We used VASP with r2SCAN+rVV10 to calculate the effective hole mass and band gap of 11 crystals of space group C2. The table shows the values.

```json
[
  {"crystal": "K2TaNbO6", "hole mass (mₑ)": 1.7, "band gap (eV)": 4.233},
  {"crystal": "Na2TaNbO6", "hole mass (mₑ)": 2.5, "band gap (eV)": 4.321},
  {"crystal": "Sc3Al2InN6", "hole mass (mₑ)": 0.5, "band gap (eV)": 1.709},
  {"crystal": "Si11C", "hole mass (mₑ)": 0.2, "band gap (eV)": 0.500},
  {"crystal": "Hg3SeS2", "hole mass (mₑ)": 1.1, "band gap (eV)": 1.283},
  {"crystal": "MgSnP2S6", "hole mass (mₑ)": 1.0, "band gap (eV)": 1.820},
  {"crystal": "Si2SnO6", "hole mass (mₑ)": 2.9, "band gap (eV)": 4.027},
  {"crystal": "Si11Sn", "hole mass (mₑ)": 0.2, "band gap (eV)": 0.653},
  {"crystal": "Si11Ge", "hole mass (mₑ)": 0.2, "band gap (eV)": 0.726},
  {"crystal": "CdGe2SnO7", "hole mass (mₑ)": 2.3, "band gap (eV)": 2.581},
  {"crystal": "ScInSi2O7", "hole mass (mₑ)": 2.4, "band gap (eV)": 4.277}
]
```

At 4.321 eV, the band gap of Na2TaNbO6 is the largest in the set. The band gap of Si11C is the smallest, at 0.500 eV. The effective hole mass tends to be larger in crystals whose band gap is larger.

Compare ScInSi2O7 and Si2SnO6. The band gap is 4.277 eV for ScInSi2O7 and 4.027 eV for Si2SnO6. The effective hole mass of ScInSi2O7, 2.4 mₑ, is nevertheless smaller than that of Si2SnO6, 2.9 mₑ. The mean band gap is 3.888 eV over the 5 crystals that contain oxygen and 1.115 eV over the remaining ones.